For 13 crystals of space group Cm we ran PET-OMat-S calculations in UPET 0.3.1. The table shows the resulting maximum zone-centre phonon frequency without LO shift, transverse speed of sound and shear modulus.

```
crystal     max. phonon at Γ, no LO shift (cm⁻¹)  transverse speed of sound (km/s)  shear modulus (GPa)
Al5InAs2N4                                   676                             3.243                44.28
TaBiSe4                                      221                             1.067                 7.46
BeCdSeS                                      583                             2.487                27.99
Al4GaAsP4                                    428                             3.946                45.51
Ta2NbW3C6                                    628                             3.793               193.99
WMo2C3                                       662                             4.685               239.12
Zn2Cd3HgS6                                   297                             2.046                20.61
Cd5PbS6                                      279                             1.562                11.74
Co3SiSn3                                     345                             2.279                40.63
FeCo3Ni                                      266                             2.949                76.41
Fe3CoPd3                                     242                             2.186                46.05
Al2GaP2N                                     615                             4.209                57.96
VSi5SnC5                                     888                             5.110               110.35
```

Among these crystals, VSi5SnC5 has the highest transverse speed of sound (5.110 km/s) and TaBiSe4 the lowest (1.067 km/s). Crystals with a higher shear modulus tend to have a higher transverse speed of sound as well, though not in every case. The tendency does not hold for FeCo3Ni and Al4GaAsP4. The shear modulus of FeCo3Ni is 76.41 GPa and that of Al4GaAsP4 is 45.51 GPa, but the transverse speed of sound of FeCo3Ni (2.949 km/s) is lower than that of Al4GaAsP4 (3.946 km/s). Likewise, Ta2NbW3C6 and Al2GaP2N do not follow the pattern. Although the shear modulus of Ta2NbW3C6 (193.99 GPa) is higher than that of Al2GaP2N (57.96 GPa), the transverse speed of sound of Ta2NbW3C6 (3.793 km/s) is lower than that of Al2GaP2N (4.209 km/s). Al4GaAsP4 and Fe3CoPd3 almost match in shear modulus, at 45.51 GPa and 46.05 GPa, but differ clearly in transverse speed of sound, at 3.946 km/s and 2.186 km/s.